The table lists density of states near the Fermi level and surface energy for 10 films that contain molybdenum, calculated with PBEsol in Quantum ESPRESSO.

```
crystal        crystal structure    film  DOS within 0.2 eV of the Fermi level (states/eV per atom)  surface energy (J/m²)
Mo2C(001)                   Pbcn   7.8 Å                                                        0.8                    3.6
Mo2N(11-20)                 R-3m   5.8 Å                                                        0.7                    3.0
TiMoN(110)                  Imma   7.4 Å                                                        0.7                    2.9
MoB2(10-11)               P6/mmm  10.2 Å                                                        0.4                    1.3
WMoO5(010)                  Amm2   3.7 Å                                                        0.3                    0.6
NaMoO2(11-20)               R-3m   4.2 Å                                                        0.6                    1.4
W3Mo2(001)                  C2/m  10.0 Å                                                        0.7                    3.6
ZrMo2N3(010)              Cmc2_1  15.0 Å                                                        0.4                    2.0
WMo(001)                    Pmmm   6.7 Å                                                        0.9                    3.4
HfMoN2(11-20)              P-6m2   5.4 Å                                                        0.2                    1.2
```

- Of all entries, WMo(001) has the highest density of states near the Fermi level (0.9 states/eV per atom) and HfMoN2(11-20) the lowest (0.2 states/eV per atom).
- The density of states near the Fermi level is mostly higher where the surface energy is higher.
- Compare W3Mo2(001) with WMo(001). With 3.6 J/m², W3Mo2(001) has the higher surface energy (against 3.4 J/m²), yet its density of states near the Fermi level of 0.7 states/eV per atom is lower than the 0.9 states/eV per atom of WMo(001).